The substitution energy and distance to the site's neighbours of 16 point defects in crystals that contain selenium are listed in the table below. All values were calculated at the PBEsol level with GPAW 26.7.0.

\begin{tabular}{lrrrr}
\hline
crystal & crystal structure & defect & substitution energy (eV) & mean distance to neighbours (Å) \\
\hline
NbSeS & – & Bi-doped, sheet, cell of 36 atoms & 1.322 & 3.05 \\
Ge3TeSeS & P3m1 & In-doped, cell of 24 atoms & -0.133 & 2.85 \\
GeSb2Te3Se & – & Bi-doped, sheet, cell of 28 atoms & 1.014 & 2.81 \\
Ga3AgAs2Se2 & P-4m2 & Ca-doped, cell of 32 atoms & -2.419 & 2.79 \\
Li2Cu2TeSe & P4mm & Bi-doped, cell of 24 atoms & 1.202 & 2.78 \\
Zr2Sn2Se3S5 & Cm & Cl-doped, cell of 24 atoms & -1.008 & 2.76 \\
GeSe2 & Fdd2 & Sb-doped, cell of 36 atoms & 0.713 & 2.71 \\
NaCuSe & P4/nmm & Cd-doped, cell of 24 atoms & 0.897 & 2.68 \\
NbCu3Se4 & P-42m & Sb-doped, −3\% biaxial strain in the (001) plane, cell of 32 atoms & 4.268 & 2.68 \\
InCuSe2 & I-42d & Cd-doped, cell of 32 atoms & 0.248 & 2.62 \\
WSe2 & – & Ga-doped, sheet, cell of 36 atoms & 3.739 & 2.59 \\
Cd2SeS & R3m & P-doped, cell of 28 atoms & 2.262 & 2.49 \\
ZnCd5Se6 & R3 & Al-doped, cell of 24 atoms & 0.497 & 2.45 \\
Cd6SeS5 & Cm & Zn-doped, cell of 36 atoms & -0.288 & 2.39 \\
TeSe5 & C2 & P-doped, +1.5\% biaxial strain in the (010) plane, cell of 36 atoms & 0.603 & 2.39 \\
BeSe & zinc blende & Cl-doped, cell of 54 atoms & 1.570 & 2.34 \\
\hline
\end{tabular}

Among the crystals considered, Sb-doped NbCu3Se4 has the highest substitution energy, at 4.268 eV, while the lowest substitution energy, -2.419 eV, is obtained for Ca-doped Ga3AgAs2Se2. No clear relation between the substitution energy and the distance to the site's neighbours is apparent in this table.

The defects are considered in the neutral state, with energies given for exchange of atoms with the pure elements.